Calculated effective hole mass and elastic constant C33 for crystals that contain tellurium

I ran PBEsol calculations in the unnamed code for 16 crystals that contain tellurium. The table gives their effective hole mass and elastic constant C33.

```
crystal             hole mass (mₑ)  C33 (GPa)
MgGaInTe4 (I-4)              0.244       41.0
YCuTe2 (I-42d)               1.477       46.1
Mg2ZnHgTe4 (I-42m)           0.227       52.7
Lu2GeTe (I-42d)              0.443       55.3
Cd5TeSe2S2 (I-4m2)           0.166       62.1
Mg2CdHgTe4 (P3m1)            0.168       62.5
KNaAl2Te4 (I422)             0.529       69.9
Mg4Zn3CdTe8 (R3m)            0.247       71.0
CdPb3Te2Se2 (R3m)            0.267       71.3
Mg6TeSeS4 (P3m1)             0.453       79.2
ZnBeTe2 (I-42d)              0.255       82.3
SrCaTe2 (P4/mmm)             0.312       90.2
ZnTe (R3m)                   0.219       97.8
MgZn3TeS3 (P3m1)             0.271      113.5
Zn4TeSe3 (P3m1)              0.243      116.8
LaTeF (P6_3mc)               0.881      117.9
```

Sorting by elastic constant C33 doesn't bring the effective hole mass into any clear order.